### Computed band gap and maximum atomic spin moment for crystals that contain iron

For 13 crystals that contain iron, the table gives the band gap and maximum atomic spin moment obtained from LDA+U calculations in GPAW 26.7.0. The crystal structures had been relaxed with r2SCAN before these calculations. Unlike the other columns, the mean atomic mass comes from the formula rather than from the calculations.

\begin{tabular}{lrrrr}
\hline
crystal & structure & mean atomic mass (u) & band gap (eV) & max. spin moment of an atom (μB) \\
\hline
Ba2TaFeO6 & P4/mmm & 60.7 & 0.0 & 4.16 \\
TaFeO4 & P2\_1/c & 50.1 & 1.2 & 4.15 \\
MgFe4NiO8 & R3m & 31.0 & 1.2 & 4.20 \\
FeRuBi2O6 & R3 & 67.1 & 0.0 & 3.98 \\
TaFeO4 & Cmmm & 50.1 & 1.2 & 4.14 \\
TaFePb2O6 & P4/mmm & 74.7 & 0.4 & 4.20 \\
TaFePb2O6 & Pmm2 & 74.7 & 0.9 & 4.17 \\
TaFeO4 & P2/c & 50.1 & 1.9 & 4.14 \\
TaFeO4 & Cmm2 & 50.1 & 1.4 & 4.15 \\
BiFeO3 & R3m & 62.6 & 1.3 & 4.13 \\
BiFeO3 & R3c & 62.6 & 1.5 & 4.12 \\
Fe2Se3O9 & P6\_3/m & 35.2 & 1.6 & 4.10 \\
Sr2FeBiO6 & P4/mmm & 53.6 & 0.0 & 4.05 \\
\hline
\end{tabular}

In this table, the maximum atomic spin moment and the band gap show no clear relation. The 4 crystals that contain bismuth have a mean maximum atomic spin moment of 4.07 μB, the others one of 4.16 μB. These results do not show whether each crystal can be made. Some are known only on paper.